**Transverse speed of sound and elastic constant C11 of selected crystals of three elements**

The table lists the transverse speed of sound and elastic constant C11 of 12 crystals of three elements, calculated at the PET-OMat-S level with UPET 0.3.1.

| crystal | structure | transverse speed of sound (km/s) | C11 (GPa) |
|---|---|---|---|
| Na2NiF6 | Fm-3m | 2.0 | 42.79 |
| CsSnBr3 | cubic perovskite | 1.5 | 43.66 |
| RbCd6Au4 | P-6m2 | 1.2 | 69.92 |
| BaMoS3 | P6_3/mmc | 1.9 | 73.30 |
| CaTlF3 | cubic perovskite | 2.1 | 100.97 |
| AlCoCu | half-Heusler | 0.8 | 121.26 |
| Al2Cu2Pt | R3m | 2.2 | 170.56 |
| NbZnNi2 | P4/mmm | 2.9 | 253.69 |
| AlMoN2 | P3m1 | 3.6 | 282.66 |
| NbCo6Mo | P4/mmm | 3.5 | 319.12 |
| CoNiPt | P3m1 | 2.7 | 376.29 |
| Nb4CrN5 | I4/mmm | 3.9 | 448.93 |

Among the crystals considered, Nb4CrN5 has the highest elastic constant C11 (448.93 GPa), while Na2NiF6 has the lowest (42.79 GPa). Crystals with a higher transverse speed of sound tend to have a higher elastic constant C11. One departure from the trend concerns Na2NiF6 and AlCoCu: the transverse speed of sound of Na2NiF6 is higher (2.0 km/s versus 0.8 km/s), yet its elastic constant C11 (42.79 GPa) is lower than that of AlCoCu (121.26 GPa). Likewise, AlMoN2 does not follow the trend when compared with CoNiPt: its transverse speed of sound is higher (3.6 km/s against 2.7 km/s), whereas its elastic constant C11, at 282.66 GPa, is lower than the 376.29 GPa of CoNiPt. The 3 crystals that contain niobium have a mean elastic constant C11 of 340.58 GPa, compared with 142.38 GPa for the remaining entries.